The table lists 10 crystals of space group P4/mmm. For each, it gives the mean nearest-neighbour distance, density and effective electron mass. All values were calculated with TPSS in VASP.

```
crystal     mean nearest-neighbour distance (Å)  density (g/cm³)  electron mass (mₑ)
BaSrH4                                    2.603             3.37                0.53
BaSrZr2O6                                 2.266             5.69                0.50
Ca2HfPbO6                                 2.227             6.47                0.22
KLaSn2O6                                  2.198             6.23                0.21
Sr2TiPbO6                                 2.163             6.28                0.20
Ca2TiPbO6                                 2.133             5.30                0.22
ScAlBi2O6                                 2.067             8.11                0.16
Cs2BaV4O12                                1.928             3.44                2.60
Cs2SrV4O12                                1.915             3.42                2.47
Cs2CaV4O12                                1.904             3.37                2.32
```

The density and the effective electron mass tend to move in opposite directions. A higher density usually comes with a smaller effective electron mass. An exception is Cs2BaV4O12 compared with BaSrH4. Its density is higher: 3.44 g/cm³ versus 3.37 g/cm³. Its effective electron mass is larger: 2.60 mₑ versus 0.53 mₑ.